Calculated change in volume per atom, distance to the site's neighbours, maximum gap near the Fermi level and substitution energy of aluminium-doped crystals

The table lists 9 aluminium-doped crystals with their change in volume per atom, distance to the site's neighbours, maximum gap near the Fermi level and substitution energy. All values were calculated with r2SCAN+D3(BJ) in VASP 6.6.1.

```
crystal    crystal structure                      defect  change in volume (%)  mean distance to neighbours (Å)  max. gap near the Fermi level (eV)  substitution energy (eV)
MgSnO2                    Pm  Al-doped, cell of 24 atoms                −12.24                             1.86                                1.38                     0.804
Sn2SeS3                 P3m1  Al-doped, cell of 24 atoms                 −4.49                             2.47                                0.94                    −0.397
ZrSnS4                  P3m1  Al-doped, cell of 24 atoms                 −3.72                             2.46                                0.89                    −0.343
SnC7                   P-43m  Al-doped, cell of 32 atoms                 −3.45                             1.82                                1.67                    −4.539
PtSnSe2S2               P2/m  Al-doped, cell of 24 atoms                 −2.41                             2.52                                0.89                    −0.788
ZrSnSe3S                P3m1  Al-doped, cell of 24 atoms                 −2.14                             2.58                                0.65                    −0.394
GeSiC2                 P-6m2  Al-doped, cell of 36 atoms                 −1.04                             1.89                                1.37                     0.400
As2Te3                  C2/m  Al-doped, cell of 30 atoms                  0.26                             2.70                                0.62                    −0.777
MgZnCl4                P-4m2  Al-doped, cell of 24 atoms                  0.79                             2.40                                3.76                     3.728
```

The largest distance to the site's neighbours in the table belongs to Al-doped As2Te3, at 2.70 Å. The smallest belongs to Al-doped SnC7, at 1.82 Å. A larger distance to the site's neighbours tends to go with a smaller maximum gap near the Fermi level. The rule does not hold for every pair. Al-doped MgZnCl4 and Al-doped MgSnO2 form an exception. The distance to the site's neighbours of Al-doped MgZnCl4 is 2.40 Å, against 1.86 Å for Al-doped MgSnO2. The maximum gap near the Fermi level of Al-doped MgZnCl4 is 3.76 eV, which is larger than the 1.38 eV of Al-doped MgSnO2. The mean distance to the site's neighbours is 2.51 Å for the 4 crystals that contain sulfur. It is 2.13 Å for the remaining crystals. All defects are neutral. Their energies refer to atoms exchanged with the pure elements.